Crystals that contain iodine: transverse speed of sound, density and Young's modulus

For 13 crystals that contain iodine, the table gives the transverse speed of sound, density and Young's modulus as calculated with PBEsol in Quantum ESPRESSO. Unlike the other columns, the mean atomic mass is taken from the formula.

```json
[
  {"crystal": "Rb2IBrO6 (R3m)", "transverse speed of sound (km/s)": 1.8, "density (g/cm³)": 4.38, "mean atomic mass (u)": 47.37, "Young's modulus (GPa)": 36.40},
  {"crystal": "LiI (wurtzite)", "transverse speed of sound (km/s)": 1.1, "density (g/cm³)": 3.50, "mean atomic mass (u)": 66.92, "Young's modulus (GPa)": 12.62},
  {"crystal": "Ca2PI (R-3m)", "transverse speed of sound (km/s)": 2.6, "density (g/cm³)": 3.46, "mean atomic mass (u)": 59.51, "Young's modulus (GPa)": 57.66},
  {"crystal": "AuI (zinc blende)", "transverse speed of sound (km/s)": 0.9, "density (g/cm³)": 8.33, "mean atomic mass (u)": 161.94, "Young's modulus (GPa)": 19.25},
  {"crystal": "CsRbICl (P4mm)", "transverse speed of sound (km/s)": 1.2, "density (g/cm³)": 3.40, "mean atomic mass (u)": 95.18, "Young's modulus (GPa)": 12.38},
  {"crystal": "RbLi3I4 (Pm-3m)", "transverse speed of sound (km/s)": 1.5, "density (g/cm³)": 3.78, "mean atomic mass (u)": 76.74, "Young's modulus (GPa)": 22.53},
  {"crystal": "KNa3I4 (Pm-3m)", "transverse speed of sound (km/s)": 1.5, "density (g/cm³)": 3.58, "mean atomic mass (u)": 76.96, "Young's modulus (GPa)": 20.48},
  {"crystal": "K4IF3 (Pm-3m)", "transverse speed of sound (km/s)": 2.1, "density (g/cm³)": 2.54, "mean atomic mass (u)": 42.54, "Young's modulus (GPa)": 27.07},
  {"crystal": "Na4I3Br (Pm-3m)", "transverse speed of sound (km/s)": 1.6, "density (g/cm³)": 3.65, "mean atomic mass (u)": 69.07, "Young's modulus (GPa)": 24.39},
  {"crystal": "Rb4I3F (Pm-3m)", "transverse speed of sound (km/s)": 1.3, "density (g/cm³)": 3.46, "mean atomic mass (u)": 92.70, "Young's modulus (GPa)": 15.37},
  {"crystal": "InTlAg2I4 (I422)", "transverse speed of sound (km/s)": 1.2, "density (g/cm³)": 6.87, "mean atomic mass (u)": 130.32, "Young's modulus (GPa)": 25.02},
  {"crystal": "CsPbI3 (cubic perovskite)", "transverse speed of sound (km/s)": 1.2, "density (g/cm³)": 4.87, "mean atomic mass (u)": 144.16, "Young's modulus (GPa)": 19.50},
  {"crystal": "K3IO (Pm-3m)", "transverse speed of sound (km/s)": 2.2, "density (g/cm³)": 2.97, "mean atomic mass (u)": 52.04, "Young's modulus (GPa)": 35.25}
]
```

Ca2PI tops the table in transverse speed of sound with 2.6 km/s, while AuI is at the bottom with 0.9 km/s. On the whole, the transverse speed of sound is higher where the Young's modulus is higher. One exception is AuI compared with CsRbICl: a higher Young's modulus (19.25 GPa against 12.38 GPa), but a lower transverse speed of sound (0.9 km/s against 1.2 km/s). Likewise, InTlAg2I4 has a higher Young's modulus than KNa3I4 (25.02 GPa against 20.48 GPa), yet its transverse speed of sound is lower, at 1.2 km/s against 1.5 km/s. The transverse speed of sound averages 1.9 km/s among the 3 crystals that contain potassium and 1.4 km/s among the rest.